**Computed work function and density of states near the Fermi level for films that contain germanium**

This table holds work function and density of states near the Fermi level for 14 films that contain germanium, all calculated in the unnamed plane-wave code at the r2SCAN level.

```json
[
  {"crystal": "CoNiSiGe(010)", "crystal structure": "Pmc2_1", "film": "17.3 Å", "work function (eV)": 4.4, "DOS within 0.2 eV of the Fermi level (states/eV per atom)": 0.32},
  {"crystal": "YGe3(001)", "crystal structure": "Cmcm", "film": "7.8 Å", "work function (eV)": 4.2, "DOS within 0.2 eV of the Fermi level (states/eV per atom)": 0.36},
  {"crystal": "PdPtGe2(010)", "crystal structure": "–", "film": "7 Å, Pd at the surface", "work function (eV)": 4.7, "DOS within 0.2 eV of the Fermi level (states/eV per atom)": 0.37},
  {"crystal": "Rh2SiGe(010)", "crystal structure": "Pmc2_1", "film": "6.4 Å", "work function (eV)": 4.4, "DOS within 0.2 eV of the Fermi level (states/eV per atom)": 0.39},
  {"crystal": "SnGeSiC(11-20)", "crystal structure": "R3m", "film": "5.7 Å", "work function (eV)": 5.0, "DOS within 0.2 eV of the Fermi level (states/eV per atom)": 0.42},
  {"crystal": "PtGe(010)", "crystal structure": "Pnma", "film": "9.2 Å", "work function (eV)": 5.0, "DOS within 0.2 eV of the Fermi level (states/eV per atom)": 0.42},
  {"crystal": "ThGe2(110)", "crystal structure": "I4_1/amd", "film": "7.1 Å", "work function (eV)": 3.8, "DOS within 0.2 eV of the Fermi level (states/eV per atom)": 0.46},
  {"crystal": "Ni3SiGe2(100)", "crystal structure": "–", "film": "8 Å, Si at the surface", "work function (eV)": 4.9, "DOS within 0.2 eV of the Fermi level (states/eV per atom)": 0.47},
  {"crystal": "NiGe(010)", "crystal structure": "Pnma", "film": "8.6 Å", "work function (eV)": 4.7, "DOS within 0.2 eV of the Fermi level (states/eV per atom)": 0.48},
  {"crystal": "W2SiGe(11-20)", "crystal structure": "P-6m2", "film": "9.4 Å", "work function (eV)": 4.6, "DOS within 0.2 eV of the Fermi level (states/eV per atom)": 0.51},
  {"crystal": "W2MoSi4Ge2(100)", "crystal structure": "Fmm2", "film": "4.6 Å", "work function (eV)": 4.7, "DOS within 0.2 eV of the Fermi level (states/eV per atom)": 0.51},
  {"crystal": "CoIrSiGe(001)", "crystal structure": "P2_1", "film": "14.1 Å", "work function (eV)": 4.7, "DOS within 0.2 eV of the Fermi level (states/eV per atom)": 0.60},
  {"crystal": "V2Ru3Ge2(11-20)", "crystal structure": "R3m", "film": "4.1 Å", "work function (eV)": 4.5, "DOS within 0.2 eV of the Fermi level (states/eV per atom)": 0.74},
  {"crystal": "Th3ScSi2Ge2(010)", "crystal structure": "–", "film": "12 Å, Sc at the surface", "work function (eV)": 3.7, "DOS within 0.2 eV of the Fermi level (states/eV per atom)": 0.77}
]
```

Within these crystals, work function says little about density of states near the Fermi level. Th3ScSi2Ge2(010) has the highest density of states near the Fermi level, 0.77 states/eV per atom. CoNiSiGe(010) has the lowest, 0.32 states/eV per atom.